The table below lists 6 point defects in crystals that contain germanium with their gap between filled and empty levels and maximum atomic spin moment, all of them calculated with TASK in VASP. Before any of this, the structures had been relaxed with a different method, r2SCAN.

```json
[
  {"crystal": "Ge3N4", "crystal structure": "P31c", "defect": "Nb-doped, cell of 28 atoms", "gap between filled and empty levels (eV)": 0.45, "max. spin moment of an atom (μB)": 0.763},
  {"crystal": "SiGe3Sn2N8", "crystal structure": "R3m", "defect": "Ge vacancy, cell of 27 atoms", "gap between filled and empty levels (eV)": 0.00, "max. spin moment of an atom (μB)": 0.624},
  {"crystal": "SiGeN2O", "crystal structure": "Cc", "defect": "25% Ga", "gap between filled and empty levels (eV)": 0.00, "max. spin moment of an atom (μB)": 0.282},
  {"crystal": "SiGe4SnN8", "crystal structure": "I-4", "defect": "In-doped, cell of 28 atoms", "gap between filled and empty levels (eV)": 0.34, "max. spin moment of an atom (μB)": 0.393},
  {"crystal": "La2MgGeO6", "crystal structure": "R-3", "defect": "In-doped, cell of 40 atoms", "gap between filled and empty levels (eV)": 0.00, "max. spin moment of an atom (μB)": 0.068},
  {"crystal": "SiGe5N8", "crystal structure": "Pm", "defect": "Ge vacancy (site 3 of 5), cell of 27 atoms", "gap between filled and empty levels (eV)": 0.51, "max. spin moment of an atom (μB)": 0.699}
]
```

- Looking across the table, a larger gap between filled and empty levels tends to come with a larger maximum atomic spin moment.
- An exception is In-doped SiGe4SnN8: its gap between filled and empty levels is larger than that of the Ge vacancy in SiGe3Sn2N8 (0.34 eV against 0.00 eV), yet its maximum atomic spin moment is smaller (0.393 μB against 0.624 μB).
- Of all the crystals here, the maximum atomic spin moment is largest for Nb-doped Ge3N4 (0.763 μB) and smallest for In-doped La2MgGeO6 (0.068 μB).